### Computed volume per atom, formation energy and density for a set of crystals of three elements

The following table reports calculated volume per atom, formation energy and density for 8 crystals of three elements, obtained with PBE in CP2K. The mean atomic mass listed in the table is not a calculated quantity but follows directly from the chemical formula.

```
crystal             volume per atom (Å³)  formation energy (eV/atom)  density (g/cm³)  mean atomic mass (u)
ZnHg2S3 (I-4m2)                   24.673                      -0.376            6.312                 93.79
CrReSe6 (P4/m)                    24.112                       0.081            6.129                 89.00
ZrHfSi4 (P2/c)                    16.408                      -0.551            6.444                 63.68
VW2Si6 (Fmmm)                     13.419                      -0.330            8.073                 65.24
Ta3AlC2 (P6_3/mmc)                13.273                      -0.676           12.382                 98.98
TaNb2C3 (C2/c)                    11.287                      -0.643            9.877                 67.13
TiTa3C4 (C2/m)                    10.846                      -0.801           12.224                 79.85
SiP2O7 (P2_1/c)                    9.739                      -2.125            3.445                 20.20
```

Among the crystals considered, CrReSe6 has the highest formation energy (0.081 eV/atom), whereas SiP2O7 has the lowest formation energy (-2.125 eV/atom). A larger volume per atom is, for most of the crystals, accompanied by a higher formation energy. For ZnHg2S3 and CrReSe6 the trend is reversed: ZnHg2S3 has the larger volume per atom of the two (24.673 Å³ against 24.112 Å³), while its formation energy is lower (-0.376 eV/atom against 0.081 eV/atom).